**Results for crystals of space group Fd-3m that contain nitrogen: Debye temperature, lattice parameter a, Young's modulus and elastic constant C44**

For 6 crystals of space group Fd-3m that contain nitrogen, Debye temperature, lattice parameter a, Young's modulus and elastic constant C44 were calculated with PBEsol in VASP 6.6.1. The table sums up what came out.

| crystal | elastic Debye temperature (K) | a (Å) | Young's modulus (GPa) | C44 (GPa) |
|---|---|---|---|---|
| Zr3N4 | 534 | 9.09 | 223.7 | 104.28 |
| Sn3N4 | 511 | 9.04 | 248.9 | 129.56 |
| Hf3N4 | 423 | 8.98 | 254.1 | 116.22 |
| Ge3N4 | 777 | 8.23 | 407.3 | 225.24 |
| Fe3N4 | 671 | 7.86 | 279.3 | 102.03 |
| Si3N4 | 1291 | 7.75 | 599.3 | 332.15 |

Zr3N4 comes out on top for lattice parameter a with 9.09 Å, while Si3N4 sits at the bottom with 7.75 Å. In most cases a higher Young's modulus goes along with a smaller lattice parameter a. Compare Ge3N4 with Fe3N4: Ge3N4 has the higher Young's modulus, 407.3 GPa against 279.3 GPa, and still its lattice parameter a is larger, 8.23 Å against 7.86 Å.